## Data set of sheets that contain tellurium with work function, mean nearest-neighbour distance, density of states near the Fermi level and layer spacing

The data set covers 10 sheets that contain tellurium. For each of them it gives the work function, mean nearest-neighbour distance, density of states near the Fermi level and layer spacing, calculated with PBE+D3(BJ) using VASP.

| crystal | form | work function (eV) | mean nearest-neighbour distance (Å) | DOS within 0.2 eV of the Fermi level (states/eV per atom) | layer spacing (Å) |
|---|---|---|---|---|---|
| PtTe2 | parallel, Te over a deeper Te | 4.26 | 2.691 | 0.30 | 5.1870 |
| NiTe | 2 layers | 4.51 | 2.482 | 0.73 | 6.4889 |
| MoTeSe | 5 layers | 4.66 | 2.598 | 0.35 | 6.5857 |
| SiTe2 | turned 180°, Te over Te | 4.74 | 2.708 | 0.45 | 7.2254 |
| VTeSe | 2 layers | 4.78 | 2.545 | 0.55 | 6.2659 |
| ZrTe2 | turned 180°, Te over Te | 4.85 | 2.892 | 0.31 | 7.3566 |
| ZrHf2Te3Se3 | 2 layers | 4.92 | 2.733 | 0.19 | 6.4460 |
| HfTiTe2Se2 | 2 layers | 4.96 | 2.659 | 0.29 | 6.3735 |
| Tl2GePbTe2 | 2 layers | 4.99 | 2.826 | 0.13 | 12.2681 |
| Sc2Te2Se | 3 layers | 5.11 | 2.818 | 0.11 | 9.7196 |

The largest mean nearest-neighbour distance in the table belongs to ZrTe2, at 2.892 Å, and the smallest to NiTe, at 2.482 Å. On the whole, mean nearest-neighbour distance and density of states near the Fermi level move in opposite directions: where the mean nearest-neighbour distance is larger, the density of states near the Fermi level tends to be lower. One exception is ZrTe2: its mean nearest-neighbour distance is larger than that of ZrHf2Te3Se3 (2.892 Å against 2.733 Å), yet its density of states near the Fermi level is higher, at 0.31 states/eV per atom against 0.19 states/eV per atom.